# Table of calculated minimum optical phonon frequency and Debye temperature: crystals that contain tantalum

Below are 14 crystals that contain tantalum, each with its minimum optical phonon frequency and Debye temperature as calculated with MACE-MPA-0 in MACE 0.3.16.

```
crystal    structure  min. optical phonon at Γ (cm⁻¹)  elastic Debye temperature (K)
TaRu2W          Pmmm                            67.12                         299.95
TaW2Mo3C6       P3m1                            54.59                         563.69
Li5TaS5         C2/m                           −86.62                         350.65
TaAlCo6        P-6m2                            76.30                         378.07
TaNb3C4         Imm2                           114.26                         452.33
Ta2NbC3       I4/mmm                           113.01                         608.47
TiTaN2          R-3m                            84.07                         477.66
ZrTaB2        P4/mmm                           137.78                         527.76
TaAlPt2       P4/mmm                            75.63                         304.81
Ta2V2WC5        R-3m                           −32.03                         586.78
TiTa5N3           Cm                            98.48                         392.80
Ta2Ni3        P4/nmm                            57.84                         336.68
TaSi5C6         P3m1                            75.45                         739.12
Ta5W5N12        P321                            48.07                         404.01
```

Across these crystals, knowing the minimum optical phonon frequency tells little about the Debye temperature. For the 5 crystals that contain carbon, the mean Debye temperature comes to 590.08 K. The remaining crystals average 385.82 K.

Negative entries in the phonon table represent imaginary frequencies. Any such mode indicates that the structure, as given, is not stable.